This table covers 10 crystals of space group P2/m and gives minimum direct gap and mean nearest-neighbour distance for each. The values come from r2SCAN calculations run in VASP 6.6.1.

```
crystal     minimum direct gap (eV)  mean nearest-neighbour distance (Å)
ZrHf2TiO8                      2.78                               2.0330
Sc2AlIn3N6                     1.67                               2.2113
ZrHf2GeO8                      3.22                               1.9986
Pb8Se5S3                       0.64                               3.0282
Mg2ZnCd3O6                     1.31                               2.1063
Si3SnO8                        3.91                               1.8060
Cd4SiGeO8                      1.38                               1.9791
Bi4S3O3                        0.84                               2.4973
Y6ScAlN8                       0.63                               2.3550
Y6ScBN8                        0.74                               2.2824
```

Mean nearest-neighbour distance and minimum direct gap run in opposite directions, as a rule. A larger mean nearest-neighbour distance mostly comes with a smaller minimum direct gap. Exceptions exist. Take ZrHf2TiO8: its mean nearest-neighbour distance, 2.0330 Å, is larger than that of Cd4SiGeO8, 1.9791 Å. Yet its minimum direct gap, 2.78 eV, is larger than that of Cd4SiGeO8, 1.38 eV. Compare ZrHf2GeO8 (mean nearest-neighbour distance 1.9986 Å, minimum direct gap 3.22 eV) with Cd4SiGeO8 (mean nearest-neighbour distance 1.9791 Å, minimum direct gap 1.38 eV). The mean nearest-neighbour distance is nearly equal, the minimum direct gap is not. Averaged over the 6 crystals that contain oxygen, the minimum direct gap is 2.24 eV. Over all other crystals it is 0.92 eV. The minimum direct gap ranges from 0.63 eV for Y6ScAlN8 to 3.91 eV for Si3SnO8.